Table of work function and surface energy for films with (11-20) faces that contain aluminium

For 14 films with (11-20) faces that contain aluminium, we calculated the work function and surface energy with PBE in VASP, and the results are collected below.

```
crystal           crystal structure    film  work function (eV)  surface energy (J/m²)
CaAl2InAs(11-20)               P3m1   6.6 Å               3.738                  0.430
Al2BiAs(11-20)                  R3m   6.4 Å               4.728                  0.462
SrAlGe(11-20)                 P-6m2  10.8 Å               3.720                  0.759
Al(11-20)                       hcp  15.8 Å               4.125                  0.966
EuAl2Si2(11-20)               P-3m1   6.3 Å               3.901                  0.978
Al4NiCu2(11-20)                 R3m   5.5 Å               4.289                  1.162
Al3Ni(11-20)                   R-3m   8.6 Å               4.173                  1.226
ZrAl(11-20)                 WC type   9.2 Å               3.107                  1.243
AlCu(11-20)                    R-3m   4.2 Å               4.518                  1.247
TiAl(11-20)                 WC type   7.2 Å               3.376                  1.514
Al2Ni3Cu3(11-20)               R-3m   8.1 Å               4.807                  1.611
AlNi(11-20)                    R-3m   6.8 Å               4.333                  1.698
NbAl(11-20)                 WC type  10.3 Å               3.808                  1.803
ScAlInN3(11-20)                P3m1   4.7 Å               4.482                  2.165
```

In this set, ZrAl(11-20) has the smallest work function, at 3.107 eV, and Al2Ni3Cu3(11-20) the largest work function, at 4.807 eV. We see no consistent pattern between the work function and the surface energy among these entries. Averaged over the 3 entries that contain copper, the work function comes to 4.538 eV, against 3.954 eV for the remaining crystals. AlCu(11-20) and ScAlInN3(11-20) have almost the same work function (4.518 eV and 4.482 eV), but their surface energy differs clearly: 1.247 J/m² against 2.165 J/m².